For 9 crystals that contain gallium, the table gives net spin moment per atom, volume per atom and formation energy as calculated with PBE+U in VASP. The column of mean atomic mass follows from the formula alone.

```
crystal             mean atomic mass (u)  net moment per atom (μB)  volume per atom (Å³)  formation energy (eV/atom)
Eu2Ga5Ni12 (R-3m)                     71                     0.711                  13.9                      −0.217
Gd2Ga7Fe (P4mm)                       86                     1.277                  19.2                      −0.370
Ca2GdGa7Ir2 (R-3m)                    92                     0.605                  19.4                      −0.475
GdGa3Ru (Pm-3m)                       93                     0.469                  18.1                      −0.539
Gd3Ga2Rh2 (Pbcm)                     117                     3.103                  21.8                      −0.758
GaCo2O4 (I4_1/amd)                    36                     0.000                  10.5                      −1.621
Cs2Ga2Co2O7 (C2/m)                    49                     0.000                  23.4                      −1.705
SrGa2Ni2O7 (C2/c)                     38                     0.000                  14.5                      −1.843
GdGa3B4O12 (R32)                      30                     0.350                  10.0                      −2.770
```

The mean atomic mass and the volume per atom tend to rise together: a crystal whose mean atomic mass is higher usually has a larger volume per atom. Against the trend, the volume per atom of GdGa3Ru (18.1 Å³) is smaller than that of Cs2Ga2Co2O7 (23.4 Å³), even though the mean atomic mass of GdGa3Ru is higher, 93 u against 49 u. Of the crystals in the table, Cs2Ga2Co2O7 has the largest volume per atom, 23.4 Å³, and GdGa3B4O12 the smallest volume per atom, 10.0 Å³.